Listed below are ionisation energy and band gap for 10 films that contain oxygen. None of the values is measured, since all come from r2SCAN calculations in VASP. All calculations start from structures that had been relaxed with PBEsol.

```
crystal        crystal structure    film  ionisation energy (eV)  band gap (eV)
Lu2O3(0001)                P-3m1  16.9 Å                     7.0           4.80
TiGeO4(100)               Pmn2_1   8.7 Å                     6.8           2.67
MnWO4(001)                  P2/c   5.0 Å                     6.2           2.51
SnO2(100)                 rutile   9.5 Å                     8.5           2.15
LiGaO2(001)             I4_1/amd   8.5 Å                     5.8           2.08
Bi2SeO2(101)              I4/mmm  11.1 Å                     4.7           1.75
GaInO3(10-11)                R-3   8.6 Å                     6.7           1.74
Ti3O5(001)                  Cmcm   5.0 Å                     4.9           1.20
TiVO4(100)                  Cmmm   6.4 Å                     6.2           0.56
CuBiTeO(100)              P4/nmm   8.0 Å                     3.9           0.24
```

The ionisation energy ranges from 3.9 eV for CuBiTeO(100) to 8.5 eV for SnO2(100). Where the ionisation energy is higher, the band gap is usually larger as well. The trend does not hold for TiVO4(100) relative to Bi2SeO2(101). The ionisation energy is higher for TiVO4(100) (6.2 eV) than for Bi2SeO2(101) (4.7 eV). The band gap of TiVO4(100) (0.56 eV) is nonetheless smaller than that of Bi2SeO2(101) (1.75 eV). SnO2(100) likewise breaks the pattern relative to TiGeO4(100). It has the higher ionisation energy of the two, 8.5 eV compared with 6.8 eV. Its band gap is nonetheless smaller, 2.15 eV compared with 2.67 eV.